In this section we compare 10 crystals that contain carbon. With PBEsol in CP2K, we calculate their minimum direct gap and effective electron mass, which the table lists. Before these calculations, we relax the crystal structures with r2SCAN. The column for mean atomic mass needs no calculation, since the formula alone determines it.

<table>
<tr><th>crystal</th><th>structure</th><th>minimum direct gap (eV)</th><th>mean atomic mass (u)</th><th>electron mass (mₑ)</th></tr>
<tr><td>Si2CO6</td><td>C222</td><td>6.050</td><td>18</td><td>0.547</td></tr>
<tr><td>CaMgC2O6</td><td>R-3</td><td>5.513</td><td>18</td><td>1.873</td></tr>
<tr><td>CaZnC2O6</td><td>R-3</td><td>4.924</td><td>23</td><td>0.984</td></tr>
<tr><td>CaCdC2O6</td><td>R-3</td><td>4.288</td><td>27</td><td>0.837</td></tr>
<tr><td>NaSrCO3F</td><td>P-6m2</td><td>3.493</td><td>27</td><td>0.670</td></tr>
<tr><td>SnC3O8</td><td>C2</td><td>2.988</td><td>24</td><td>0.688</td></tr>
<tr><td>MgAg2C2O6</td><td>R-3</td><td>1.539</td><td>33</td><td>0.588</td></tr>
<tr><td>NaAuC2N2</td><td>R-3</td><td>1.219</td><td>45</td><td>0.203</td></tr>
<tr><td>Ti2Si3C5</td><td>P3m1</td><td>1.210</td><td>24</td><td>0.675</td></tr>
<tr><td>SnCO4</td><td>P321</td><td>1.004</td><td>32</td><td>0.310</td></tr>
</table>

- Of all the crystals here, Si2CO6 shows the largest minimum direct gap, at 6.050 eV, while SnCO4 shows the smallest minimum direct gap, at 1.004 eV.
- The mean atomic mass and the minimum direct gap mostly move in opposite directions: a higher mean atomic mass usually comes with a smaller minimum direct gap.
- The trend breaks for CaCdC2O6 and SnC3O8. Although the mean atomic mass of CaCdC2O6 is higher (27 u, compared with 24 u for SnC3O8), the minimum direct gap of CaCdC2O6 is larger (4.288 eV, compared with 2.988 eV).
- The mean minimum direct gap is 4.908 eV for the 3 crystals that contain calcium, compared with 2.500 eV for the rest of the table.